Calculated density and Drude plasma energy for crystals with the cubic Laves structure

The table lists density and Drude plasma energy for 11 crystals with the cubic Laves structure. All values were calculated with PBEsol in the unnamed code.

| crystal | density (g/cm³) | Drude plasma energy (eV) |
|---|---|---|
| LiPt2 | 13.30 | 5.6 |
| CaIr2 | 13.45 | 3.6 |
| SrRh2 | 8.80 | 4.2 |
| BaRh2 | 9.75 | 3.8 |
| CaPt2 | 13.00 | 4.8 |
| TaBe2 | 9.75 | 3.2 |
| LaNi2 | 9.00 | 3.7 |
| TaV2 | 10.72 | 3.5 |
| SrPt2 | 13.62 | 4.6 |
| MgCu2 | 6.03 | 7.5 |
| TaZn2 | 12.05 | 3.9 |

SrPt2 has the highest density in the table, 13.62 g/cm³. MgCu2 has the lowest density, 6.03 g/cm³. In this table, Drude plasma energy and density show no clear relation. Split the table by whether the crystals contain platinum. The 3 that do have a mean density of 13.31 g/cm³. The others average 9.94 g/cm³.